Crystals of space group I-42m: band gap and formation energy

The band gap and formation energy given here for 10 crystals of space group I-42m are computed values. They come from PBE calculations carried out with VASP. The mean atomic mass is not a calculated result. It follows directly from the chemical formula.

```
crystal        band gap (eV)  formation energy (eV/atom)  mean atomic mass (u)
K3PS4                    2.6                       -0.90                 34.56
Zr2TiSnO8                2.1                       -2.81                 39.75
CaTi2PbO6                1.9                       -2.71                 43.90
Zr2HfGeO8                4.1                       -3.03                 46.80
TiCu4S4                  1.4                       -0.62                 47.81
NiCu2SnS4                0.0                       -0.32                 54.09
SrRu2PbO6                0.0                       -1.39                 59.30
SrLi4Pb3N4               0.0                        0.02                 66.08
Cu3SbSe4                 0.0                       -0.19                 78.54
La4MnFeRu2Si4            0.0                       -0.65                 81.74
```

The 4 crystals that contain oxygen have a mean band gap of 2.0 eV. For the others, the mean is 0.7 eV. The band gap generally decreases with increasing mean atomic mass. This holds for most, though not necessarily all, of the crystals. Compare Zr2HfGeO8 with Zr2TiSnO8. The mean atomic mass is 46.80 u for Zr2HfGeO8 and 39.75 u for Zr2TiSnO8. The band gap, however, is 4.1 eV for Zr2HfGeO8 and 2.1 eV for Zr2TiSnO8, so that of Zr2HfGeO8 is larger.